Crystals of space group I4/mcm: density and volume per atom

All of the numbers in the following table come from calculations with PBE, run in CP2K. They give the density and volume per atom of 18 crystals of space group I4/mcm.

```
crystal  density (g/cm³)  volume per atom (Å³)
CdPbS2              6.74                23.631
In2Ni               8.26                19.311
InTlSe2             6.62                29.919
MnGe2               7.23                15.319
Sc2Co               4.43                18.591
SrTaNO2             7.94                13.150
PbS2                6.11                24.560
Ta2Si              13.34                16.182
MnSn2               7.67                21.102
Ta2Co              15.01                15.519
PdPb2              11.50                25.072
SrSnO3              6.00                14.066
YAlO3               5.29                10.282
In5Bi3              8.24                30.269
LuAlO3              8.24                10.078
MgSnO3              5.09                12.468
NaInTe2             4.97                32.846
Zr2Si               6.00                19.408
```

Knowing the density of a crystal in this table does not tell us much about its volume per atom, since the two show no clear relation here. Density depends on just two quantities: the mean atomic mass and the volume per atom. Dividing the first, in u, by the second, in Å³, and multiplying by 1.6605 gives the density in g/cm³.

PBE usually gives volumes slightly larger than measured ones, and so densities that are slightly too low.